**Crystals of two elements: density of states near the Fermi level and density**

What follows is a table of density of states near the Fermi level and density for 12 crystals of two elements, computed with r2SCAN+rVV10 in VASP. The mean atomic mass is not a result of the calculations. It follows directly from the formula.

| crystal | structure | DOS within 0.2 eV of the Fermi level (states/eV per atom) | mean atomic mass (u) | density (g/cm³) |
|---|---|---|---|---|
| PtBi2 | I4/mmm | 0.4 | 204.3 | 13.6 |
| ErTl3 | Cu3Au type | 2.3 | 195.1 | 12.4 |
| Au3Pd | P-6m2 | 0.4 | 174.3 | 17.3 |
| VPt3 | Cu3Au type | 0.9 | 159.0 | 17.9 |
| ScBi | rock salt | 0.2 | 127.0 | 7.8 |
| TaP | NiAs type | 0.4 | 106.0 | 11.3 |
| Ag2F | CdI2 type | 0.1 | 78.2 | 8.9 |
| TiMo | Cmmm | 1.1 | 71.9 | 7.6 |
| SnO | P4/nmm | 0.0 | 67.4 | 6.5 |
| ZrCr2 | cubic Laves | 0.6 | 65.1 | 7.3 |
| YS | rock salt | 0.4 | 60.5 | 4.8 |
| HS | rock salt | 0.4 | 16.5 | 2.9 |

The density ranges from 2.9 g/cm³ for HS up to 17.9 g/cm³ for VPt3. The density and the mean atomic mass mostly move together in this table, with a higher density usually meaning a higher mean atomic mass.

The tendency does not hold for VPt3 and PtBi2. Although VPt3 has a higher density (17.9 g/cm³ against 13.6 g/cm³), its mean atomic mass (159.0 u) is lower than that of PtBi2 (204.3 u). Although the atoms of PtBi2 are heavier than those of VPt3, PtBi2 is less dense. Each atom takes up more room, 24.92 Å³ against 14.74 Å³, and because density is mean atomic mass divided by volume per atom, that difference outweighs the larger mass.